## Defect formation energy, gap between filled and empty levels, maximum atomic spin moment and outward shift of the neighbours for germanium vacancies in crystals that contain oxygen: calculated values

The following table holds calculated values of the defect formation energy, gap between filled and empty levels, maximum atomic spin moment and outward shift of the neighbours for 11 germanium vacancies in crystals that contain oxygen. The calculations were done with PBEsol in VASP.

| crystal | crystal structure | defect | defect formation energy (eV) | gap between filled and empty levels (eV) | max. spin moment of an atom (μB) | mean outward shift of neighbours (Å) |
|---|---|---|---|---|---|---|
| MnGeO3 | R-3 | Ge vacancy, cell of 39 atoms | 2.0 | 0.42 | 4.4 | 0.227 |
| ZrGeO4 | Cmmm | Ge vacancy, cell of 23 atoms | 10.4 | 0.26 | 0.9 | 0.301 |
| HfGeO4 | Cmmm | Ge vacancy, cell of 23 atoms | 11.0 | 0.09 | 0.8 | 0.277 |
| GeO2 | P4_12_12 | Ge vacancy, cell of 23 atoms | 11.4 | 1.20 | 0.8 | −0.394 |
| Zn2GeO4 | I-42d | Ge vacancy, cell of 27 atoms | 11.2 | 0.11 | 0.6 | 0.124 |
| YTaGe2O8 | I-4m2 | Ge vacancy (site 2 of 2), cell of 35 atoms | 10.8 | 0.18 | 0.6 | 0.080 |
| YNbGe2O8 | I-4 | Ge vacancy (site 2 of 2), cell of 23 atoms | 10.7 | 0.00 | 0.6 | 0.245 |
| GeSnO4 | Pnc2 | Ge vacancy, cell of 23 atoms | 11.5 | 0.02 | 0.5 | 0.096 |
| MgGeO3 | R32 | Ge vacancy, cell of 39 atoms | 10.8 | 0.00 | 0.5 | 0.199 |
| MgZnGe2O6 | R3 | Ge vacancy (site 1 of 2), cell of 39 atoms | 10.6 | 0.00 | 0.4 | 0.227 |
| ZnCdGe2O6 | R3 | Ge vacancy (site 2 of 2), cell of 39 atoms | 10.2 | 0.00 | 0.4 | 0.305 |

The maximum atomic spin moment and the gap between filled and empty levels broadly rise together: the crystals with a larger maximum atomic spin moment mostly have a larger gap between filled and empty levels. An exception is seen with the Ge vacancy in YNbGe2O8 and the Ge vacancy in GeSnO4: the Ge vacancy in YNbGe2O8 has the larger maximum atomic spin moment (0.6 μB against 0.5 μB), yet its gap between filled and empty levels (0.00 eV) is smaller than that of the Ge vacancy in GeSnO4 (0.02 eV). Likewise, the Ge vacancy in HfGeO4 does not follow the tendency when set beside the Ge vacancy in YTaGe2O8. At 0.8 μB, its maximum atomic spin moment is larger than the 0.6 μB of the Ge vacancy in YTaGe2O8, while its gap between filled and empty levels (0.09 eV) is smaller than that of the Ge vacancy in YTaGe2O8 (0.18 eV).

The defects are taken as neutral, and their energies refer to atoms exchanged with the pure elements.